This table covers 7 crystals that contain hydrogen. The columns give density and minimum direct gap, calculated with optB88-vdW using SIESTA. The mean atomic mass comes directly from the formula, not from the calculations.

| crystal | structure | density (g/cm³) | minimum direct gap (eV) | mean atomic mass (u) |
|---|---|---|---|---|
| BaH2 | Pnma | 4.179 | 3.6 | 46.45 |
| KH | rock salt | 1.501 | 3.5 | 20.05 |
| H5C7 | P2_1 | 1.351 | 2.5 | 7.43 |
| LiLuH2F2 | R3m | 5.086 | 3.9 | 36.99 |
| H3C4S2NO | P-1 | 1.858 | 0.9 | 13.20 |
| MgCdHF3 | Cmcm | 4.269 | 4.7 | 32.45 |
| Ca2RuH6 | Fm-3m | 3.352 | 2.5 | 20.81 |

- Where the density is higher, the minimum direct gap is usually larger too.
- The tendency does not hold for H3C4S2NO and H5C7. H3C4S2NO has a higher density (1.858 g/cm³ vs. 1.351 g/cm³). Its minimum direct gap is nonetheless smaller (0.9 eV vs. 2.5 eV).
- For the minimum direct gap, H3C4S2NO marks the low end of the table and MgCdHF3 the high end.